Table of volume per atom, formation energy, density and minimum direct gap for crystals of space group P2_1

The volume per atom, formation energy, density and minimum direct gap given here for 11 crystals of space group P2_1 come from r2SCAN calculations in the unnamed plane-wave code.

| crystal | volume per atom (Å³) | formation energy (eV/atom) | density (g/cm³) | minimum direct gap (eV) |
|---|---|---|---|---|
| ZrHfO4 | 11.7 | -3.7742 | 7.92 | 4.3 |
| Ru4Si3Ge | 13.3 | -0.5512 | 8.73 | 0.3 |
| YTaO4 | 11.9 | -3.4814 | 7.79 | 3.8 |
| ZrSiN2O | 15.7 | -1.9518 | 3.46 | 3.7 |
| TiSiO4 | 20.5 | -3.0932 | 1.89 | 4.6 |
| ZnTeH4N2 | 13.3 | -0.2284 | 3.51 | 2.8 |
| ZnH4SeN2 | 11.3 | -0.2993 | 3.25 | 3.0 |
| HfSiN2O | 15.5 | -1.9912 | 5.37 | 4.2 |
| HfSiO4 | 20.1 | -3.1903 | 3.72 | 5.3 |
| NbAlO4 | 9.8 | -2.9876 | 5.19 | 3.2 |
| TiSiN2O | 14.0 | -1.8929 | 2.84 | 2.9 |

Crystals with a higher formation energy mostly have a smaller minimum direct gap. Against this, TiSiO4 has a higher formation energy than YTaO4 (-3.0932 eV/atom against -3.4814 eV/atom) but a larger minimum direct gap (4.6 eV against 3.8 eV).

Another exception concerns HfSiO4, whose formation energy of -3.1903 eV/atom is higher than the -3.7742 eV/atom of ZrHfO4, but whose minimum direct gap of 5.3 eV is larger than the 4.3 eV of ZrHfO4. Crystals that contain oxygen (8 in the table) average -2.7953 eV/atom in formation energy, the remaining ones -0.3596 eV/atom. The formation energy falls at every step down the group: TiSiN2O -1.8929 eV/atom, ZrSiN2O -1.9518 eV/atom, HfSiN2O -1.9912 eV/atom.